Density of states near the Fermi level, formation energy and mean nearest-neighbour distance for crystals of space group Cmmm: calculated values

For 13 crystals of space group Cmmm, we calculated density of states near the Fermi level, formation energy and mean nearest-neighbour distance with PBE as implemented in CP2K, and the results are collected below. The mean atomic mass simply comes from the formula and is not an output of the calculations.

| crystal | DOS within 0.2 eV of the Fermi level (states/eV per atom) | mean atomic mass (u) | formation energy (eV/atom) | mean nearest-neighbour distance (Å) |
|---|---|---|---|---|
| TiTa3 | 1.648 | 147.68 | 0.0436 | 2.8524 |
| TiTa2NbRu4 | 0.918 | 113.37 | −0.4014 | 2.7033 |
| Ta2Se5 | 0.592 | 108.11 | −0.3895 | 2.5155 |
| VMo3 | 0.564 | 84.70 | −0.0704 | 2.6618 |
| ZrHfCo4Ge4 | 0.656 | 79.60 | −0.3705 | 2.4413 |
| NbV | 1.595 | 71.92 | 0.0771 | 2.6759 |
| HfTaO4 | 0.433 | 70.57 | −3.0638 | 2.0490 |
| TiNb | 1.705 | 70.39 | 0.0288 | 2.8358 |
| TaAlS4 | 0.155 | 56.03 | −0.9422 | 2.3744 |
| Ti2GeO | 0.392 | 46.09 | −1.2415 | 2.1763 |
| VSi | 0.727 | 39.51 | −0.2998 | 2.4845 |
| Al4NiCu | 0.347 | 38.36 | −0.2165 | 2.4779 |
| Ti4CN3 | 0.375 | 30.69 | −1.5980 | 2.1272 |

There is a clear tendency in the table for a higher density of states near the Fermi level to come with a larger mean nearest-neighbour distance. The tendency does not hold for HfTaO4 compared with TaAlS4. Although the density of states near the Fermi level of HfTaO4 is higher, at 0.433 states/eV per atom against 0.155 states/eV per atom, its mean nearest-neighbour distance of 2.0490 Å is smaller than the 2.3744 Å of TaAlS4. Likewise, when we compare ZrHfCo4Ge4 with VMo3, we see a higher density of states near the Fermi level for ZrHfCo4Ge4 (0.656 states/eV per atom vs. 0.564 states/eV per atom) together with a smaller mean nearest-neighbour distance (2.4413 Å vs. 2.6618 Å). Of all entries, TiNb has the highest density of states near the Fermi level, at 1.705 states/eV per atom, and TaAlS4 the lowest, at 0.155 states/eV per atom. The 3 crystals that contain niobium have a mean density of states near the Fermi level of 1.406 states/eV per atom, and the others one of 0.589 states/eV per atom.